None of the numbers in this table were measured. They are the volume per atom and density of 7 crystals of the CsCl type, computed with PBE in VASP. The mean atomic mass in the table is not a result of the calculations. It follows directly from the chemical formula.

| crystal | mean atomic mass (u) | volume per atom (Å³) | density (g/cm³) |
|---|---|---|---|
| ZnRe | 125.8 | 14.10 | 14.8 |
| OsBr | 135.1 | 16.66 | 13.5 |
| BaBr | 108.6 | 34.01 | 5.3 |
| LiY | 47.9 | 25.70 | 3.1 |
| AuW | 190.4 | 16.89 | 18.7 |
| TaPb | 194.1 | 21.24 | 15.2 |
| DyAl | 94.7 | 23.72 | 6.6 |

Crystals with a larger volume per atom tend to have a lower density. The tendency does not hold everywhere. Compared with ZnRe, AuW has a larger volume per atom (16.89 Å³ against 14.10 Å³) but a higher density (18.7 g/cm³ against 14.8 g/cm³). Why is AuW denser than ZnRe despite its larger volume per atom? The difference in average atomic mass, 190.4 u against 125.8 u, accounts for it fully. The largest volume per atom belongs to BaBr (34.01 Å³), while ZnRe has the smallest (14.10 Å³).